**Results for iridium-doped crystals that contain oxygen: gap between filled and empty levels and maximum atomic spin moment**

The following table holds gap between filled and empty levels and maximum atomic spin moment of 12 iridium-doped crystals that contain oxygen, as computed with r2SCAN in the unnamed code.

```
crystal,crystal structure,defect,gap between filled and empty levels (eV),max. spin moment of an atom (μB)
La2MgCoO6,R-3,"Ir-doped, cell of 40 atoms",0.00,1.038
Ba2LaRuO6,P-1,"Ir-doped, cell of 40 atoms",0.09,1.813
TaNO,C2/m,"Ir-doped, cell of 36 atoms",0.64,0.748
LiNbO3,R3c,"Ir-doped, cell of 40 atoms",0.00,0.928
KNbO3,R3m,"Ir-doped, cell of 45 atoms",0.00,0.778
SrTiO3,cubic perovskite,"Ir-doped, cell of 40 atoms",0.00,0.518
SiO2,P3_221,"Ir-doped, cell of 27 atoms",0.84,0.452
HfO2,P4_2/nmc,"Ir-doped, cell of 24 atoms",0.97,0.579
ZrO2,P4_2/nmc,"Ir-doped, cell of 48 atoms",0.93,0.570
BaNi2As2O8,R-3,"Ir-doped, cell of 52 atoms",1.04,1.691
SnO2,P4_2/mnm,"Ir-doped, cell of 24 atoms",0.44,0.563
LiLa2FeO6,R-3,"Ir-doped, cell of 40 atoms",0.00,2.433
```

The maximum atomic spin moment and the gap between filled and empty levels vary here without any clear connection.